# Formation energy, maximum zone-centre phonon frequency without LO shift, minimum optical phonon frequency and shear modulus of crystals of space group Pmm2

For 8 crystals of space group Pmm2, the formation energy, maximum zone-centre phonon frequency without LO shift, minimum optical phonon frequency and shear modulus were calculated with PET-OMat-S. The calculations were done in UPET. The table shows the results.

```
crystal	formation energy (eV/atom)	max. phonon at Γ, no LO shift (cm⁻¹)	min. optical phonon at Γ (cm⁻¹)	shear modulus (GPa)
TaNbRhRu5	-0.21	196.74	104.22	114
FeCuAuPt	-0.08	217.35	74.71	54
Ni3Cu2AgGe2	-0.03	254.53	73.94	28
In2Ni6BiSb	-0.03	282.23	54.80	43
IrMoSiGe	-0.18	336.96	39.98	60
ZnBeCd2Se4	-0.64	445.78	45.85	23
Li3Al2Pd3	-0.53	455.18	82.83	29
AlBSbP	0.09	591.12	123.52	22
```

When the shear modulus is higher, the maximum zone-centre phonon frequency without LO shift is usually lower. Comparing IrMoSiGe and Ni3Cu2AgGe2 shows an exception. The shear modulus is higher for IrMoSiGe (60 GPa) than for Ni3Cu2AgGe2 (28 GPa). The maximum zone-centre phonon frequency without LO shift, however, is higher for IrMoSiGe (336.96 cm⁻¹) than for Ni3Cu2AgGe2 (254.53 cm⁻¹). The highest maximum zone-centre phonon frequency without LO shift in the table belongs to AlBSbP (591.12 cm⁻¹). The lowest maximum zone-centre phonon frequency without LO shift belongs to TaNbRhRu5 (196.74 cm⁻¹).